## Calculated density of states near the Fermi level and defect formation energy for point defects in crystals that contain nitrogen

For 7 point defects in crystals that contain nitrogen, density of states near the Fermi level and defect formation energy were computed using PBE in GPAW, and the results are collected below.

| crystal | crystal structure | defect | DOS within 0.4 eV of the Fermi level (states/eV per atom) | defect formation energy (eV) |
|---|---|---|---|---|
| HfTi5C3N3 | Pm | N-on-C antisite (site 2 of 3), cell of 24 atoms | 0.339 | -1.70 |
| HfTaN2 | P-6m2 | Ta vacancy, cell of 35 atoms | 0.342 | 2.29 |
| TiMo3N4 | P-6m2 | N vacancy (next to 3 Mo and 3 Ti), cell of 31 atoms | 0.476 | 2.66 |
| HfTiN2 | Cmmm | Hf vacancy (site 2 of 2), cell of 23 atoms | 0.317 | 2.74 |
| HfTi2CN2 | I4/mmm | N interstitial, cell of 31 atoms | 0.306 | 2.75 |
| ScTi3N4 | Pm-3m | N vacancy (next to 2 Sc and 4 Ti), cell of 31 atoms | 0.400 | 2.85 |
| Ta2Mo2CN3 | P3m1 | N vacancy (site 2 of 3), cell of 31 atoms | 0.396 | 3.01 |

At 3.01 eV, the defect formation energy of the N vacancy in Ta2Mo2CN3 is the highest in the set, while the N-on-C antisite in HfTi5C3N3 sits at the bottom with -1.70 eV. Within this set, the defect formation energy cannot be read off from the density of states near the Fermi level. Compare the N-on-C antisite in HfTi5C3N3 and the Ta vacancy in HfTaN2. Their densities of states near the Fermi level almost match (0.339 states/eV per atom, 0.342 states/eV per atom), while their defect formation energies differ clearly (-1.70 eV, 2.29 eV). The defects are neutral. Their energies are for atoms exchanged with the pure elements.